**Mean nearest-neighbour distance and elastic constant C13 of crystals of space group P-6m2**

This table gives mean nearest-neighbour distance and elastic constant C13 for 9 crystals of space group P-6m2. Calculations done in MACE 0.3.16 at the MACE-MPA-0 level. Not all of these crystals may be possible to make. Calculations of this kind cannot tell. Some are only known on paper.

```json
[
  {"crystal": "Pt4SiGe", "mean nearest-neighbour distance (Å)": 2.573, "C13 (GPa)": 170},
  {"crystal": "Co5Pd3", "mean nearest-neighbour distance (Å)": 2.522, "C13 (GPa)": 101},
  {"crystal": "NiAuPd2Ge2", "mean nearest-neighbour distance (Å)": 2.575, "C13 (GPa)": 97},
  {"crystal": "AlNi3Bi", "mean nearest-neighbour distance (Å)": 2.430, "C13 (GPa)": 61},
  {"crystal": "Ca3HfAs2C", "mean nearest-neighbour distance (Å)": 2.649, "C13 (GPa)": 49},
  {"crystal": "ZnBeS2", "mean nearest-neighbour distance (Å)": 2.202, "C13 (GPa)": 49},
  {"crystal": "SiSn", "mean nearest-neighbour distance (Å)": 2.497, "C13 (GPa)": 33},
  {"crystal": "KZn4AsO3", "mean nearest-neighbour distance (Å)": 2.128, "C13 (GPa)": 27},
  {"crystal": "Rb3K3Bi2", "mean nearest-neighbour distance (Å)": 3.719, "C13 (GPa)": 4}
]
```

Largest value of elastic constant C13 is for Pt4SiGe (170 GPa). Smallest is for Rb3K3Bi2 (4 GPa). Checked elastic constant C13 against mean nearest-neighbour distance. No clear relation in this set.